This table collects calculated maximum atomic spin moment and formation energy for 9 crystals that contain cobalt. The method throughout is PBEsol, and the program is GPAW.

```
crystal,max. spin moment of an atom (μB),formation energy (eV/atom)
Cd2Co (Fddd),1.173,0.179
Co6Ag (P-3m1),1.711,0.158
FeCo3 (Fm-3m),2.577,0.058
Li6CoSn2 (P-62m),1.401,-0.048
MnFeCo3Pt3 (P4mm),2.863,-0.074
Co3Pt4Sn4 (P3m1),0.535,-0.187
Co6Pd2SiGe3 (P3m1),0.355,-0.252
Fe2CoNiB2 (Pma2),1.708,-0.306
FeCoB (Cm),1.948,-0.336
```

Knowing the formation energy of a crystal here tells one little about its maximum atomic spin moment. Among these crystals the maximum atomic spin moment is largest for MnFeCo3Pt3 and smallest for Co6Pd2SiGe3, with values of 2.863 μB and 0.355 μB. Of the crystals listed, 4 contain iron. Their mean maximum atomic spin moment is 2.274 μB, while that of the others is 1.035 μB.

It should be kept in mind that not every crystal listed here is known to be makeable. Some have so far been studied only in calculations.